### Calculated band gap on the k-point mesh and net spin moment per atom of crystals that contain oxygen

We calculated the band gap on the k-point mesh and net spin moment per atom of 12 crystals that contain oxygen with r2SCAN as implemented in VASP, and the values are collected in the table. Before the properties were calculated, each structure had been relaxed at the PBE+U level. A gap below 0.1 eV counts as zero. The mean atomic mass was not calculated but followed directly from the formula of each crystal.

| crystal | gap on the k-point mesh (eV) | mean atomic mass (u) | net moment per atom (μB) |
|---|---|---|---|
| NaFeGeO4 (P2_13) | 2.74 | 30.78 | 0.000 |
| La4Mn3O12 (R-3) | 1.28 | 48.02 | 0.474 |
| LiCr3Fe2O8 (R3m) | 1.05 | 28.76 | 0.643 |
| BaNi2B2O6 (I4/mcm) | 0.94 | 33.85 | 0.000 |
| Rb2VI6O18 (P-1) | 0.81 | 47.08 | 0.037 |
| Y2MnCrO6 (P2_1/c) | 0.81 | 38.07 | 0.700 |
| Li4Ti5Fe3O16 (Cm) | 0.00 | 24.66 | 0.147 |
| V4InO10 (C2/m) | 0.00 | 31.91 | 0.066 |
| Fe2BO4 (Pnma) | 0.00 | 26.64 | 0.041 |
| Mn2Se3O9 (P6_3/m) | 0.00 | 35.06 | 0.571 |
| Rb2VW5O18 (Cmmm) | 0.00 | 54.96 | 0.032 |
| ZnCr3Co2O8 (R-3m) | 0.00 | 33.37 | 0.143 |

A mean net spin moment per atom of 0.582 μB was found for the 3 crystals that contain manganese, against 0.123 μB for the others. A comparison of the band gap on the k-point mesh with the net spin moment per atom revealed no systematic connection for these crystals.